**Calculated density of states near the Fermi level, substitution energy and change in volume per atom of antimony-doped crystals**

We calculated the density of states near the Fermi level, substitution energy and change in volume per atom of 19 antimony-doped crystals with PBEsol, using the unnamed code. The results are collected in the table.

| crystal | crystal structure | defect | DOS within 0.4 eV of the Fermi level (states/eV per atom) | substitution energy (eV) | change in volume (%) |
|---|---|---|---|---|---|
| SiGe2Sn | R3m | Sb-doped, cell of 32 atoms | 0.143 | 0.391 | 2.049 |
| Ge7Pb | Pmm2 | Sb-doped, cell of 32 atoms | 0.152 | 0.467 | 2.154 |
| Si2GeSn | P-6m2 | Sb-doped, cell of 32 atoms | 0.167 | 0.428 | 0.171 |
| Si5Sn2 | R3m | Sb-doped, cell of 42 atoms | 0.168 | 0.520 | −0.192 |
| SiSn | Cm | Sb-doped, cell of 32 atoms | 0.197 | 0.371 | 0.051 |
| GeSn | R3m | Sb-doped, cell of 30 atoms | 0.209 | 0.274 | 2.062 |
| Ba2Nb5O9 | P4/mmm | Sb-doped, cell of 32 atoms | 0.229 | 4.880 | 3.553 |
| Y2Al3SiSn | Cm | Sb-doped, cell of 28 atoms | 0.283 | −0.181 | −0.027 |
| Au6GeSn | Pmm2 | Sb-doped, cell of 32 atoms | 0.297 | 0.484 | 0.341 |
| AlCo2Si2 | P-3m1 | Sb-doped, cell of 45 atoms | 0.315 | 1.685 | 1.753 |
| Nb3S4 | P6_3/m | Sb-doped, cell of 28 atoms | 0.354 | 4.213 | 3.999 |
| Ni4Si3Ge | R3 | Sb-doped, cell of 32 atoms | 0.413 | 1.608 | 2.486 |
| MoP | WC type | Sb-doped, cell of 36 atoms | 0.414 | 5.252 | 2.656 |
| TiSi | Pnma | Sb-doped, cell of 32 atoms | 0.482 | 4.790 | 2.769 |
| HfNi2Si2 | I4/mmm | Sb-doped, cell of 25 atoms | 0.495 | 1.975 | 3.259 |
| WN | wurtzite | Sb-doped, cell of 36 atoms | 0.528 | 1.835 | 1.826 |
| Hf3Si2 | P4/mbm | Sb-doped, cell of 30 atoms | 0.640 | 1.169 | 1.843 |
| Y5Si3 | P6_3/mcm | Sb-doped, cell of 32 atoms | 0.692 | −0.739 | 0.919 |
| Mn2Ge | P6_3/mmc | Sb-doped, cell of 36 atoms | 0.950 | 1.002 | 1.524 |

On the whole, a higher substitution energy goes together with a larger change in volume per atom in this table. The tendency does not hold for Sb-doped Si5Sn2 and Sb-doped GeSn. With 0.520 eV against 0.274 eV, Sb-doped Si5Sn2 has the higher substitution energy, but with −0.192 % against 2.062 %, its change in volume per atom is smaller. Another such case is Sb-doped AlCo2Si2 compared with Sb-doped Ge7Pb. The substitution energy of Sb-doped AlCo2Si2, 1.685 eV, is higher than the 0.467 eV found for Sb-doped Ge7Pb, yet the change in volume per atom of Sb-doped AlCo2Si2 (1.753 %) is smaller than that of Sb-doped Ge7Pb (2.154 %). The substitution energy ranges from −0.739 eV for Sb-doped Y5Si3 to 5.252 eV for Sb-doped MoP. Averaged over the 7 crystals that contain tin, the substitution energy is 0.327 eV. The remaining crystals give a mean of 2.345 eV.

All defects considered here are neutral. Their energies refer to atoms exchanged with the pure elements.